Below are 18 films that contain iodine with their band gap, ionisation energy and electron affinity. Each value was computed in VASP at the r2SCAN level. Relaxation of the structures preceded these runs and used PBEsol.

| crystal | crystal structure | film | band gap (eV) | ionisation energy (eV) | electron affinity (eV) |
|---|---|---|---|---|---|
| CsI(001) | rock salt | 15.3 Å | 4.60 | 5.7 | 1.10 |
| CsTlICl(110) | P4mm | 6.8 Å | 3.79 | 5.1 | 1.28 |
| Ca2IN(11-20) | R-3m | 7.5 Å | 1.70 | 3.5 | 1.77 |
| BaIF(100) | P4/nmm | 4.6 Å | 4.76 | 6.7 | 1.92 |
| Tl3IBr2(11-20) | P-6m2 | 9.1 Å | 2.77 | 5.3 | 2.55 |
| Ba3ICl5(10-10) | – | 14 Å, I at the surface | 4.01 | 6.7 | 2.66 |
| CaICl(111) | – | 8 Å, I at the surface | 4.77 | 7.4 | 2.67 |
| CsPbI3(010) | Pnma | 9.5 Å | 3.10 | 5.9 | 2.78 |
| CuI(110) | zinc blende | 18.9 Å | 1.93 | 4.8 | 2.87 |
| In2IBr(110) | Amm2 | 9.8 Å | 1.57 | 4.9 | 3.34 |
| InI(001) | – | 12 Å, In at the surface | 1.74 | 5.3 | 3.52 |
| Cd2PI(11-20) | R3m | 8.7 Å | 1.78 | 5.5 | 3.71 |
| MgZnPI(11-20) | P3m1 | 8.5 Å | 2.06 | 5.8 | 3.73 |
| AgBiPI(11-20) | R3m | 8.1 Å | 0.86 | 5.1 | 4.20 |
| Cs2TeI6(111) | Fm-3m | 20.1 Å | 1.57 | 5.9 | 4.31 |
| AgAsPI(110) | Pmm2 | 5.5 Å | 0.55 | 4.9 | 4.35 |
| Cs2SnI6(111) | Fm-3m | 6.7 Å | 0.88 | 5.9 | 5.05 |
| AgIO4(100) | I-42m | 10.4 Å | 0.63 | 6.9 | 6.30 |

A larger band gap usually goes with a smaller electron affinity in this table. Not all pairs follow the trend. CsPbI3(010) has a larger band gap than Ca2IN(11-20) (3.10 eV vs. 1.70 eV). Its electron affinity is larger, though: 2.78 eV vs. 1.77 eV.

Top of the range in electron affinity: AgIO4(100), 6.30 eV. Bottom: CsI(001), 1.10 eV. Split the table by whether the crystals contain silver. The 3 that do have a mean electron affinity of 4.95 eV. The others have 2.88 eV.